### Films that contain aluminium compared by density of states near the Fermi level and work function

Here we collect calculated density of states near the Fermi level and work function for 11 films that contain aluminium. The calculations used PBEsol and were run in GPAW.

| crystal | crystal structure | film | DOS within 0.2 eV of the Fermi level (states/eV per atom) | work function (eV) |
|---|---|---|---|---|
| AlBP2(100) | C2/m | 17.7 Å | 0.16 | 5.26 |
| Al3NiCu2(10-10) | P-3m1 | 14.3 Å | 0.26 | 4.56 |
| AlCu(10-10) | – | 7 Å, Cu at the surface | 0.29 | 4.33 |
| Al4CuPt(110) | Cmme | 4.4 Å | 0.30 | 4.45 |
| Al2CdPt(10-10) | P-3m1 | 10.7 Å | 0.37 | 4.12 |
| NbAl(010) | Cmmm | 19.3 Å | 0.49 | 4.20 |
| Al4InCo(001) | – | 13 Å, In at the surface | 0.56 | 4.05 |
| Al2CoNi(001) | P2_1 | 9.1 Å | 0.63 | 4.48 |
| MgAl2Cu(001) | Cmcm | 3.6 Å | 0.80 | 4.16 |
| AlGaRu2(110) | P4/mmm | 8.4 Å | 0.98 | 4.75 |
| AlFe(110) | CsCl type | 10.1 Å | 1.00 | 4.65 |

Looking at the density of states near the Fermi level column, the largest value is 1.00 states/eV per atom for AlFe(110) and the smallest is 0.16 states/eV per atom for AlBP2(100). The density of states near the Fermi level and the work function do not appear to be related in any clear way for these crystals.